### Table of minimum optical phonon frequency and transverse speed of sound for crystals of three elements

For 10 crystals of three elements, the minimum optical phonon frequency and transverse speed of sound were calculated with PET-OMat-S+D3(BJ) in UPET and collected in the table below.

```
crystal           min. optical phonon at Γ (cm⁻¹)  transverse speed of sound (km/s)
Cd2AsI (R3m)                                 26.9                               1.1
Rb2ICl (P4/mmm)                              44.3                               1.4
BiSb3Te6 (Pm)                                36.6                               1.5
LaInSe3 (Pnma)                               37.5                               1.8
RbCdP (P4/nmm)                               73.1                               1.9
InAlSb2 (R3m)                                28.5                               2.0
GaIn5As6 (Cm)                                37.1                               2.2
Sr6GeO8 (Fm-3m)                              71.5                               3.4
Al5As2P3 (I-4m2)                             77.4                               3.8
Sc3In2N5 (R-3m)                              85.0                               4.3
```

In most pairs of crystals, the one with the higher transverse speed of sound also had the higher minimum optical phonon frequency. An example that did not follow was InAlSb2 against Rb2ICl. The transverse speed of sound was 2.0 km/s for InAlSb2 and 1.4 km/s for Rb2ICl, yet the minimum optical phonon frequency of InAlSb2 (28.5 cm⁻¹) was lower than that of Rb2ICl (44.3 cm⁻¹). GaIn5As6 compared with RbCdP is an exception too. Although the transverse speed of sound of GaIn5As6 is higher (2.2 km/s against 1.9 km/s), its minimum optical phonon frequency is lower: 37.1 cm⁻¹ against 73.1 cm⁻¹. The minimum optical phonon frequency ranged from 26.9 cm⁻¹ for Cd2AsI to 85.0 cm⁻¹ for Sc3In2N5.